We calculated the formation energy, maximum zone-centre phonon frequency without LO shift and minimum optical phonon frequency of 17 crystals that contain mercury with PET-OMat-S, using UPET, and collect the results in the table below.

```
crystal      structure  formation energy (eV/atom)  max. phonon at Γ, no LO shift (cm⁻¹)  min. optical phonon at Γ (cm⁻¹)
Hg2As3I           C2/c                      −0.088                                236.47                            25.11
Zn5HgTe4Se2       P3m1                      −0.460                                213.25                            20.54
Cd4Hg2Se3S3       P3m1                      −0.468                                262.03                            18.53
Mg2HgTe2Se       I-4m2                      −0.737                                270.94                            30.54
CuHg2Sn        Heusler                       0.288                                 75.06                           −56.11
Zn4Hg4SeS7        P3m1                      −0.425                                313.65                            19.39
Mg3HgSe2S2        Pmm2                      −1.029                                329.12                            35.95
Ca2Hg2TeC          P-6                       0.012                                272.86                          −107.43
Hg5SeS4          I-4m2                      −0.135                                246.74                            22.53
Hg8Se3S5          P3m1                      −0.143                                256.45                            13.95
HgZnTe2            R3m                      −0.296                                160.69                            27.48
CaHgGeSe3          P-6                      −0.587                                299.13                            31.17
CdHgS2           P-4m2                      −0.382                                263.34                            36.60
Zn2HgTe2Se       I-4m2                      −0.409                                180.43                            27.84
Mg5Hg2TeS6         R3m                      −0.943                                363.43                            22.22
Mg2Hg2SeS3        P3m1                      −0.743                                352.76                            16.03
MgZnHgTe3         Imm2                      −0.491                                259.17                            28.36
```

- The maximum zone-centre phonon frequency without LO shift and the formation energy are inversely correlated: where the maximum zone-centre phonon frequency without LO shift is higher, the formation energy is usually lower.
- This trend is not without exceptions. Ca2Hg2TeC has a higher maximum zone-centre phonon frequency without LO shift than Zn5HgTe4Se2 (272.86 cm⁻¹ against 213.25 cm⁻¹), yet its formation energy is higher (0.012 eV/atom against −0.460 eV/atom).
- The maximum zone-centre phonon frequency without LO shift of Mg2HgTe2Se (270.94 cm⁻¹) is close to that of Ca2Hg2TeC (272.86 cm⁻¹), while the formation energy of Mg2HgTe2Se (−0.737 eV/atom) departs clearly from that of Ca2Hg2TeC (0.012 eV/atom).
- Among the crystals considered, CuHg2Sn has the highest formation energy (0.288 eV/atom), whereas Mg3HgSe2S2 has the lowest formation energy (−1.029 eV/atom).

The phonon frequencies listed in the table follow the usual convention, in which an imaginary frequency is reported as a negative number. Any such value implies that the structure is unstable in this form. It should be kept in mind that such calculations do not establish whether every one of these crystals can be synthesised, and several exist only on paper.